**Table of densities of states near the Fermi level for crystals that contain zinc**

Calculations with r2SCAN in VASP yield the densities of states near the Fermi level for 19 crystals that contain zinc. These values make up the table. The crystal structures had been relaxed beforehand with a different method, PBE. The mean atomic mass is not a result of the calculations. It follows directly from the formula.

| crystal | structure | DOS within 0.2 eV of the Fermi level (states/eV per atom) | mean atomic mass (u) |
|---|---|---|---|
| ZnCuPb2O6 | R3 | 0.61 | 64 |
| ZnCu3O4 | Pm-3m | 0.57 | 40 |
| Zn2Ni3Pd3N2 | P4mm | 0.55 | 65 |
| ZnNiPCl | I-4m2 | 0.54 | 48 |
| ZnBi3N | Pm-3m | 0.53 | 141 |
| ZnCdFeNi | Pmm2 | 0.52 | 73 |
| ZnInNiSn | P3m1 | 0.43 | 89 |
| ZnCuSO | Pmmm | 0.42 | 44 |
| ZnGaHgSb2 | P2/m | 0.39 | 116 |
| Mg2ZnCu3 | R-3m | 0.38 | 51 |
| ZnInNiP | P3m1 | 0.36 | 67 |
| ZnCd2 | I4/mmm | 0.34 | 97 |
| ZnNiB | Pmn2_1 | 0.33 | 45 |
| LaZn2Si2 | Imm2 | 0.25 | 65 |
| LiZn3 | P6_3/mmc | 0.25 | 51 |
| ZnGaCu2 | P4/mmm | 0.24 | 66 |
| Zn2AgAu | Heusler | 0.23 | 109 |
| MnZnTeO | P3m1 | 0.06 | 66 |
| Li2NbZnO4 | P-6m2 | 0.05 | 30 |

The density of states near the Fermi level and the mean atomic mass show no clear relation in this table. Among these crystals, ZnCuPb2O6 reaches the highest density of states near the Fermi level. The crystal with the lowest density of states near the Fermi level is Li2NbZnO4. With a density of states near the Fermi level of 0.54 states/eV per atom, ZnNiPCl is close to ZnBi3N at 0.53 states/eV per atom. Its mean atomic mass of 48 u, however, lies well apart from the 141 u of ZnBi3N.